# Calculated density of states near the Fermi level and work function for films with (110) faces

Here I have collected density of states near the Fermi level and work function for 15 films with (110) faces. All values were calculated with LDA, using CP2K 2026.2. Structural relaxation was done beforehand with PBE.

```
crystal,crystal structure,film,DOS within 0.2 eV of the Fermi level (states/eV per atom),work function (eV)
Zr5CN4(110),I4/mmm,9.2 Å,0.3,2.89
ZrTi2N3(110),I4/mmm,6.6 Å,0.4,3.12
ScN(110),rock salt,8.0 Å,0.1,3.56
Ti3Co2Mo(110),Fmm2,4.3 Å,1.2,3.62
ZrInCN(110),P4/mmm,9.3 Å,0.2,3.91
MgCd(110),Pmma,8.2 Å,0.4,4.01
TiAl(110),P4/mmm,6.0 Å,1.3,4.11
TiVSi4(110),F222,4.1 Å,0.7,4.17
YAlSi(110),Cmcm,14.9 Å,0.5,4.21
Al2Cu(110),Immm,6.8 Å,0.4,4.33
Al3Ag(110),P2/c,14.3 Å,0.3,4.39
TiCu(110),P4/nmm,4.4 Å,1.2,4.43
Si4C(110),C2/m,9.5 Å,0.3,4.51
AlNi(110),CsCl type,8.2 Å,0.5,4.84
InN(110),rock salt,6.7 Å,0.2,4.94
```

In this table I see no clear relation between density of states near the Fermi level and work function. Of all entries, InN(110) shows the largest work function (4.94 eV) and Zr5CN4(110) the smallest (2.89 eV). The mean work function is 3.31 eV for the 3 crystals that contain zirconium and 4.26 eV for the rest.